Calculated with r2SCAN in VASP 6.6.1: densities of states near the Fermi level of 11 crystals that contain yttrium. Before these calculations, all structures had been relaxed with PBEsol. The mean atomic mass is not a calculated result. It follows from the formula.

\begin{tabular}{lrrr}
\hline
crystal & structure & mean atomic mass (u) & DOS within 0.2 eV of the Fermi level (states/eV per atom) \\
\hline
YRu3Si2 & P6/mmm & 74.71 & 0.86 \\
YNi4Cu & Cmmm & 64.54 & 0.84 \\
YFe2Si2 & I4/mmm & 51.35 & 0.82 \\
YMnGa & P4/nmm & 71.19 & 0.64 \\
YNi2 & cubic Laves & 68.76 & 0.47 \\
KYMo2O6 & P4/mmm & 41.59 & 0.35 \\
LaYV2O6 & P-3m1 & 42.57 & 0.35 \\
YTaSi2 & Pmc2\_1 & 81.51 & 0.24 \\
YAu2Si2 & I4/mmm & 107.80 & 0.22 \\
Y2AlAs3 & P-6m2 & 71.59 & 0.17 \\
LiYZn4Ge4 & P4mm & 64.79 & 0.15 \\
\hline
\end{tabular}

0.86 states/eV per atom for YRu3Si2 is the highest density of states near the Fermi level listed. The lowest is 0.15 states/eV per atom, for LiYZn4Ge4. In this table, density of states near the Fermi level and mean atomic mass show no clear relation.